### Density, mean nearest-neighbour distance and formation energy of crystals of space group Pmmm

Below are 9 crystals of space group Pmmm. The density, mean nearest-neighbour distance and formation energy shown for them are PBEsol results from GPAW.

```
crystal     density (g/cm³)  mean nearest-neighbour distance (Å)  formation energy (eV/atom)
BaSrCeSnO6              6.3                                2.259                       -2.71
WSi2GeO8                6.6                                1.829                       -2.14
Ti2CN                   5.2                                2.113                       -1.43
Al4NiCu2Pt              7.8                                2.548                       -0.52
ZrHfTa2Si4              9.5                                2.624                       -0.43
KLaSi4                  3.3                                2.660                       -0.24
HfRu2W                 15.0                                2.716                       -0.15
Hg4SeS3                 9.6                                2.732                       -0.11
Ta3Nb3W2               14.5                                2.797                       -0.02
```

Put the formation energy next to the mean nearest-neighbour distance. Where the formation energy is higher, the mean nearest-neighbour distance is mostly larger as well. Not every pair follows this. For WSi2GeO8, the formation energy is -2.14 eV/atom, above the -2.71 eV/atom of BaSrCeSnO6. But the mean nearest-neighbour distance of WSi2GeO8 is 1.829 Å, which is smaller than the 2.259 Å of BaSrCeSnO6. In the table, Ta3Nb3W2 has the highest formation energy. That value is -0.02 eV/atom. At the other end sits BaSrCeSnO6, with -2.71 eV/atom.